Below are the maximum atomic spin moment and density of states near the Fermi level of 12 point defects in crystals that contain cobalt. All values come from calculations with LDA in SIESTA. The structures used here come from an earlier relaxation with PBE.

```
crystal    crystal structure                               defect  max. spin moment of an atom (μB)  DOS within 0.4 eV of the Fermi level (states/eV per atom)
Ti4Co7Ge6              Im-3m                             14.3% Au                             0.004                                                       0.81
TaCo2            cubic Laves           Nb-doped, cell of 24 atoms                             0.001                                                       1.48
BaCo2As2              I4/mmm                               25% Zn                             0.485                                                       0.87
Al3CoAg2                P3m1           Cd-doped, cell of 24 atoms                             0.532                                                       0.50
Ti2FeCo               P4/mmm                               25% Mn                             0.005                                                       0.72
Co6WMo                 P-6m2                             16.7% Ni                             0.004                                                       0.96
TiCoSi                 P-62m           As-doped, cell of 27 atoms                             0.001                                                       0.78
Al6Co5Ru              P4/mmm           Mn-doped, cell of 24 atoms                             1.830                                                       0.53
NbCo2            cubic Laves  Nb-on-Co antisite, cell of 24 atoms                             0.003                                                       1.45
TiCrCo4                F-43m  Ti-on-Co antisite, cell of 24 atoms                             2.293                                                       1.59
Fe2CoNi               P4/mmm                               25% Zn                             2.694                                                       1.17
Al2CoCu               P4/mmm  Cu-on-Al antisite, cell of 32 atoms                             0.001                                                       0.49
```

The highest density of states near the Fermi level belongs to the Ti-on-Co antisite in TiCrCo4, at 1.59 states/eV per atom. The lowest density of states near the Fermi level belongs to the Cu-on-Al antisite in Al2CoCu, at 0.49 states/eV per atom. The maximum atomic spin moment does not rise or fall with the density of states near the Fermi level in any consistent manner here. A mean density of states near the Fermi level of 0.51 states/eV per atom is found for the 3 crystals that contain aluminium, against 1.09 states/eV per atom for the remaining ones.